Data set of density of states near the Fermi level and density for crystals of space group P6_3/mmc

For 14 crystals of space group P6_3/mmc, the table reports the density of states near the Fermi level and density. These are calculated values: GPAW 26.7.0 was used with PBEsol throughout.

| crystal | DOS within 0.2 eV of the Fermi level (states/eV per atom) | density (g/cm³) |
|---|---|---|
| LiGaSb | 0.204 | 5.411 |
| Ti2GeC | 0.395 | 5.750 |
| CsHfBr3 | 0.445 | 5.861 |
| LiCdSn | 0.380 | 6.031 |
| BaSn3 | 0.420 | 6.718 |
| Mo2AlC | 0.493 | 7.357 |
| CuSn3 | 0.575 | 7.394 |
| V3Sn | 1.330 | 7.479 |
| Nb2InC | 0.436 | 8.422 |
| GaMo2C | 0.566 | 8.734 |
| TaBeSi | 0.325 | 9.527 |
| NiRuGe | 0.836 | 10.092 |
| Hf2CS | 0.172 | 11.440 |
| InNiAu | 0.442 | 13.008 |

InNiAu has the highest density in this set, 13.008 g/cm³, while LiGaSb has the lowest, 5.411 g/cm³. There is no clear connection between the density of states near the Fermi level and the density among these crystals. CsHfBr3 and InNiAu have nearly the same density of states near the Fermi level (0.445 states/eV per atom and 0.442 states/eV per atom), but clearly different values of the density: 5.861 g/cm³ and 13.008 g/cm³.